Each row gives formation energy, shear modulus and elastic constant C12 for one of 10 crystals of three elements. The values come from SevenNet-0 calculations in SevenNet.

| crystal | structure | formation energy (eV/atom) | shear modulus (GPa) | C12 (GPa) |
|---|---|---|---|---|
| TiAlO3 | R32 | −2.92 | 96 | 146 |
| AlCuIr | P3m1 | −0.29 | 48 | 180 |
| AlCu2Ru | F-43m | −0.15 | 33 | 158 |
| HfNiSn | half-Heusler | 0.22 | 32 | 99 |
| YInN2 | P3m1 | −0.74 | 32 | 96 |
| YRuBi | half-Heusler | −0.45 | 26 | 62 |
| ZrHf4Al3 | P-6m2 | −0.25 | 24 | 95 |
| Mg5Cd3S8 | P-4 | −1.12 | 19 | 46 |
| Si4GeSn2 | R3m | 0.10 | 17 | 44 |
| SrCaBi | I4/mmm | −0.72 | 10 | 17 |

For TiAlO3 the shear modulus is 96 GPa, the highest value here. For SrCaBi it is 10 GPa, the lowest value. Where the elastic constant C12 is higher, the shear modulus is mostly higher too. Compare AlCuIr with TiAlO3. The elastic constant C12 is 180 GPa for AlCuIr and 146 GPa for TiAlO3. The shear modulus is 48 GPa for AlCuIr and 96 GPa for TiAlO3, so AlCuIr has the lower shear modulus despite its higher elastic constant C12.